## Films that contain palladium and their calculated surface energy and density of states near the Fermi level

Calculated values of the surface energy and density of states near the Fermi level are reported here for 17 films that contain palladium. All calculations used r2SCAN as implemented in VASP.

| crystal | crystal structure | film | surface energy (J/m²) | DOS within 0.2 eV of the Fermi level (states/eV per atom) |
|---|---|---|---|---|
| Ta8Pd(100) | I4/mmm | 9.6 Å | 3.3 | 0.990 |
| TaPd8(100) | I4/mmm | 16.5 Å | 1.9 | 0.822 |
| AlPd8(001) | I4/mmm | 5.8 Å | 1.8 | 1.181 |
| PdIrGe2(010) | Pmc2_1 | 18.6 Å | 1.6 | 0.198 |
| Pd2Pt7(0001) | P-31m | 20.3 Å | 1.6 | 1.895 |
| Pd5PtSi3(010) | Amm2 | 16.7 Å | 1.5 | 0.208 |
| PdPtSi(100) | I-4m2 | 8.1 Å | 1.4 | 0.402 |
| NiPdSi2(010) | Pmmn | 4.9 Å | 1.4 | 0.373 |
| ZrPd7As2(100) | I4/mmm | 6.1 Å | 1.4 | 0.583 |
| ScPd7As2(100) | I4/mmm | 6.0 Å | 1.3 | 0.471 |
| Ag3Pd(11-20) | P-6m2 | 4.2 Å | 1.2 | 0.418 |
| SrPdP(11-20) | P6_3/mmc | 6.1 Å | 1.1 | 0.884 |
| CaPd2Ge2(100) | I4/mmm | 8.5 Å | 1.1 | 0.519 |
| In3Pd2(11-20) | P-3m1 | 9.1 Å | 0.9 | 0.381 |
| LiPd2Ge(110) | Heusler | 10.6 Å | 0.9 | 0.423 |
| Ag2PdSn(100) | Pmmn | 4.7 Å | 0.8 | 0.521 |
| NiPdSn4(101) | P4/mmm | 11.0 Å | 0.6 | 0.476 |

The density of states near the Fermi level ranges from 0.198 states/eV per atom for PdIrGe2(010) to 1.895 states/eV per atom for Pd2Pt7(0001). No clear relation between surface energy and density of states near the Fermi level is evident in this table. Averaged over the 3 crystals that contain silicon, the density of states near the Fermi level is 0.328 states/eV per atom. For the remaining crystals the mean is 0.697 states/eV per atom.